Listed below are 11 crystals that contain nickel together with their density of states near the Fermi level and Fermi velocity, as calculated with r2SCAN in the unnamed plane-wave code. Before these calculations, all structures were relaxed with PBEsol. It should be kept in mind that the mean atomic mass follows from the formula alone and is not a computed result.

```
crystal  structure  mean atomic mass (u)  DOS within 0.2 eV of the Fermi level (states/eV per atom)  mean Fermi velocity (×10⁵ m/s)
FeNi3       I4/mmm                    58                                                       0.85                           2.811
NbAl2Ni      I-4m2                    51                                                       0.81                           3.075
NiCu2Pt         Cm                    95                                                       0.75                           3.211
Ni2Pt         Immm                   104                                                       1.12                           3.288
CoNi2Pt       Cmmm                    93                                                       0.82                           3.392
NiB           Cmcm                    35                                                       0.26                           5.219
Al2NiRu     P4/mmm                    53                                                       0.33                           5.537
NiPtSi       I-4m2                    94                                                       0.48                           5.874
In2CoNi     P4/mmm                    87                                                       0.42                           6.119
Ni2AsP       P-6m2                    56                                                       0.42                           6.228
Zn2NiCu       Pmmm                    63                                                       0.38                           6.956
```

Crystals with a higher Fermi velocity mostly show a lower density of states near the Fermi level, even if a few do not follow this pattern. The tendency breaks down for Ni2AsP and NiB: Ni2AsP has the higher Fermi velocity of the two (6.228 ×10⁵ m/s against 5.219 ×10⁵ m/s), yet its density of states near the Fermi level (0.42 states/eV per atom) is higher than that of NiB (0.26 states/eV per atom). A useful split is between the 4 crystals that contain platinum and the others. The mean density of states near the Fermi level is 0.79 states/eV per atom for the former and 0.50 states/eV per atom for the latter.